## Table of formation energy, minimum optical phonon frequency, bulk modulus and elastic constant C11 for crystals of space group R-3m that contain gold

Listed here are the formation energy, minimum optical phonon frequency, bulk modulus and elastic constant C11 of 7 crystals of space group R-3m that contain gold, each value calculated with SevenNet-0 in SevenNet.

| crystal | formation energy (eV/atom) | min. optical phonon at Γ (cm⁻¹) | bulk modulus (GPa) | C11 (GPa) |
|---|---|---|---|---|
| AlAuO2 | -1.913 | 100.8 | 178 | 255 |
| ScAuO2 | -2.267 | 93.7 | 136 | 174 |
| Au4Ru | 0.223 | 20.0 | 125 | 213 |
| AlAu | -0.364 | 146.3 | 117 | 119 |
| Au2ClO3 | 0.017 | 49.2 | 65 | 75 |
| Ca2AuBrO2 | -2.084 | 62.8 | 58 | 89 |
| ScAuTe2 | -0.774 | 45.1 | 38 | 41 |

The bulk modulus tends to grow with the elastic constant C11, with some exceptions. The tendency does not hold for Au4Ru and ScAuO2. The elastic constant C11 of Au4Ru is higher (213 GPa against 174 GPa), but its bulk modulus (125 GPa) is lower than that of ScAuO2 (136 GPa). In this table the highest elastic constant C11 belongs to AlAuO2, with 255 GPa, and the lowest elastic constant C11 to ScAuTe2, with 41 GPa.